Young's modulus and minimum direct gap across a set of crystals that contain gallium

The table below lists the Young's modulus and minimum direct gap of 14 crystals that contain gallium. All values were calculated with PBEsol in VASP 6.6.1.

```
crystal      structure  Young's modulus (GPa)  minimum direct gap (eV)
AlGaB2N4           R3m                    346                    3.559
Y2AlGaO6         P-6m2                    209                    3.274
Sc3Zn2GaO8        R-3m                    191                    2.923
Mg2Ga3InO8        R-3m                    189                    2.646
GaAlN2          P4/mmm                    442                    2.200
YGaIn2O6         P-6m2                    131                    1.632
AlGaCu2O4         P2/m                    187                    1.467
AlGa2InP4        P-42m                    112                    1.370
GaAuS2            R-3m                     64                    1.332
Al2Ga3InP6          R3                    114                    1.290
AlGa5As3P3        Pmm2                    117                    1.252
Al2GaInAs3P       Amm2                     95                    0.483
Al2Ga2Sb3As       Fmm2                     81                    0.482
GaCuSeS           Pmm2                     87                    0.163
```

As a rule, crystals with a higher Young's modulus also have a larger minimum direct gap, though the rule does not hold in every case. Al2GaInAs3P does not follow this pattern. Its Young's modulus of 95 GPa is higher than the 64 GPa of GaAuS2, yet its minimum direct gap, 0.483 eV, is smaller than that of GaAuS2 (1.332 eV). Likewise, GaAlN2 and Y2AlGaO6 do not fit the tendency. The Young's modulus of GaAlN2 (442 GPa) is higher than that of Y2AlGaO6 (209 GPa), while the minimum direct gap of GaAlN2 (2.200 eV) is smaller than the minimum direct gap of Y2AlGaO6 (3.274 eV). The crystal with the highest Young's modulus is GaAlN2 (442 GPa), and the one with the lowest Young's modulus is GaAuS2 (64 GPa).